## Calculated densities of states near the Fermi level of crystals that contain vanadium

The table holds calculated densities of states near the Fermi level of 15 crystals that contain vanadium. Method: rSCAN. Program: VASP. The structures used here come from a relaxation with r2SCAN. That step came first. The mean atomic mass is not a calculated result. It follows from the formula.

```
crystal     structure  DOS within 0.2 eV of the Fermi level (states/eV per atom)  mean atomic mass (u)
TaVN2            Imm2                                                      0.068                    65
Ca2VInO6       P4/mmm                                                      0.073                    34
Sr2VInO6       P4/mmm                                                      0.076                    44
Ba2VInO6       P4/mmm                                                      0.082                    54
Ba2VBiN4         P4mm                                                      0.159                    74
Ta2VCN2            Pm                                                      0.266                    75
VWSi4            Cmmm                                                      0.310                    58
Ti4VCN4          Immm                                                      0.460                    31
HfTiVN3          P3m1                                                      0.481                    53
VMo3N4           P2/m                                                      0.515                    49
Ti2V2Si3Ge         Pm                                                      0.643                    44
HfTiV2Si4         R3m                                                      0.696                    55
NbVSiN            R3m                                                      0.909                    46
VPt8           I4/mmm                                                      1.001                   179
V3Sn         P6_3/mmc                                                      1.179                    68
```

The mean atomic mass and the density of states near the Fermi level show no clear relation in this table. The density of states near the Fermi level is highest for V3Sn (1.179 states/eV per atom) and lowest for TaVN2 (0.068 states/eV per atom). Going down the group, the density of states near the Fermi level rises steadily: Ca2VInO6 0.073 states/eV per atom, Sr2VInO6 0.076 states/eV per atom, Ba2VInO6 0.082 states/eV per atom. Split the table by whether the crystals contain indium. The 3 that do have a mean density of states near the Fermi level of 0.077 states/eV per atom. The others have a mean of 0.557 states/eV per atom.